For each of 9 crystals of space group R-3m that contain selenium, we calculated the elastic constant C11, shear modulus and mean nearest-neighbour distance with PET-OMat-S, using UPET 0.3.1.

```
crystal     C11 (GPa)  shear modulus (GPa)  mean nearest-neighbour distance (Å)
Ag2PSe          118.1                   17                                2.652
HgSnSe2          68.7                    6                                2.961
Ge2SeS          102.0                   34                                2.764
Pb2TeSe          69.3                   19                                3.164
Ag2Bi2SeS3       90.4                   15                                2.819
Ge4SnSe3S2       91.9                   31                                2.797
Sn5Te4Se         67.2                   20                                3.152
Ge5TeSe2S2       85.2                   27                                2.801
Cd4SnSe3S2       92.9                   26                                2.831
```

- The mean nearest-neighbour distance ranges from 2.652 Å for Ag2PSe to 3.164 Å for Pb2TeSe.
- In this set, a larger mean nearest-neighbour distance generally comes with a lower elastic constant C11, although the relation is not strict.
- Cd4SnSe3S2 goes against the trend when set beside Ge5TeSe2S2. Its mean nearest-neighbour distance is larger, 2.831 Å against 2.801 Å, while its elastic constant C11 is higher, 92.9 GPa against 85.2 GPa.